# Crystals of four elements compared by degree of spin polarisation near the Fermi level and minimum optical phonon frequency

Each row is one of 6 crystals of four elements. The columns give degree of spin polarisation near the Fermi level and minimum optical phonon frequency. Every value was calculated with PBE, using the unnamed plane-wave code.

<table>
<tr><th>crystal</th><th>structure</th><th>degree of spin polarisation (%)</th><th>min. optical phonon at Γ (cm⁻¹)</th></tr>
<tr><td>TiMnSbAs</td><td>P3m1</td><td>9</td><td>146</td></tr>
<tr><td>AlInCuO4</td><td>R3m</td><td>84</td><td>96</td></tr>
<tr><td>Ba2TiTaO6</td><td>P4/mmm</td><td>5</td><td>94</td></tr>
<tr><td>La2AlFeO6</td><td>P4/mmm</td><td>57</td><td>72</td></tr>
<tr><td>Sr2ZrRuO6</td><td>I4/m</td><td>99</td><td>-47</td></tr>
<tr><td>LaTiAl2O6</td><td>R32</td><td>100</td><td>-211</td></tr>
</table>

The minimum optical phonon frequency spans from -211 cm⁻¹ for LaTiAl2O6 to 146 cm⁻¹ for TiMnSbAs. The trend is negative. A higher degree of spin polarisation near the Fermi level usually comes with a lower minimum optical phonon frequency. Compare TiMnSbAs with Ba2TiTaO6. The degree of spin polarisation near the Fermi level of TiMnSbAs is higher, at 9 % against 5 %. The minimum optical phonon frequency of TiMnSbAs is higher, at 146 cm⁻¹ against 94 cm⁻¹. This breaks the trend. Sr2ZrRuO6 and LaTiAl2O6 match closely in degree of spin polarisation near the Fermi level (99 %, 100 %). They part clearly in minimum optical phonon frequency (-47 cm⁻¹, -211 cm⁻¹). A negative frequency in this table stands for an imaginary frequency. An imaginary frequency means the structure is not stable in this form.